A table of point defects in crystals that contain oxygen with maximum atomic spin moment and gap between filled and empty levels

The table below has 11 point defects in crystals that contain oxygen in it. The columns are maximum atomic spin moment and gap between filled and empty levels. None of it is measured. It all comes from r2SCAN+D3(BJ) runs in VASP 6.6.1. The structures weren't relaxed with the same method. That was done beforehand with PBEsol.

```json
[
  {"crystal": "GeO2", "crystal structure": "P3_121", "defect": "16.7% N", "max. spin moment of an atom (μB)": 0.623, "gap between filled and empty levels (eV)": 1.763},
  {"crystal": "GeSn3O8", "crystal structure": "Immm", "defect": "N-doped, cell of 24 atoms", "max. spin moment of an atom (μB)": 0.618, "gap between filled and empty levels (eV)": 1.541},
  {"crystal": "Na3BiO4", "crystal structure": "Cmmm", "defect": "25% N, −0.8% biaxial strain in the (001) plane", "max. spin moment of an atom (μB)": 0.600, "gap between filled and empty levels (eV)": 0.854},
  {"crystal": "Mg2GeSnO6", "crystal structure": "R3", "defect": "Sn vacancy, cell of 39 atoms", "max. spin moment of an atom (μB)": 0.573, "gap between filled and empty levels (eV)": 0.000},
  {"crystal": "Na3NO3", "crystal structure": "I4cm", "defect": "8.33% F", "max. spin moment of an atom (μB)": 0.555, "gap between filled and empty levels (eV)": 0.826},
  {"crystal": "Al2GaInO6", "crystal structure": "Cm", "defect": "Al vacancy (4-fold site), cell of 29 atoms", "max. spin moment of an atom (μB)": 0.552, "gap between filled and empty levels (eV)": 0.296},
  {"crystal": "CdSeO3", "crystal structure": "Pnma", "defect": "8.33% N", "max. spin moment of an atom (μB)": 0.527, "gap between filled and empty levels (eV)": 1.219},
  {"crystal": "InCuO2", "crystal structure": "R-3m", "defect": "In vacancy, cell of 27 atoms", "max. spin moment of an atom (μB)": 0.330, "gap between filled and empty levels (eV)": 0.000},
  {"crystal": "In2Si2O7", "crystal structure": "C2/m", "defect": "Bi-doped, cell of 33 atoms", "max. spin moment of an atom (μB)": 0.256, "gap between filled and empty levels (eV)": 0.747},
  {"crystal": "KBe2BO3F2", "crystal structure": "R32", "defect": "K vacancy, cell of 35 atoms", "max. spin moment of an atom (μB)": 0.123, "gap between filled and empty levels (eV)": 0.000},
  {"crystal": "Ga2O3", "crystal structure": "R-3c", "defect": "Zn-doped, cell of 40 atoms", "max. spin moment of an atom (μB)": 0.108, "gap between filled and empty levels (eV)": 0.000}
]
```

Split the table. The 3 crystals that contain germanium have a mean gap between filled and empty levels of 1.101 eV. The others have 0.493 eV. Now compare the gap between filled and empty levels with the maximum atomic spin moment. A larger gap between filled and empty levels mostly comes with a larger maximum atomic spin moment. The trend isn't perfect. Compare Bi-doped In2Si2O7 with the Sn vacancy in Mg2GeSnO6. Gap between filled and empty levels: 0.747 eV and 0.000 eV. Maximum atomic spin moment: 0.256 μB and 0.573 μB. So Bi-doped In2Si2O7 has the larger gap between filled and empty levels, but its maximum atomic spin moment is smaller.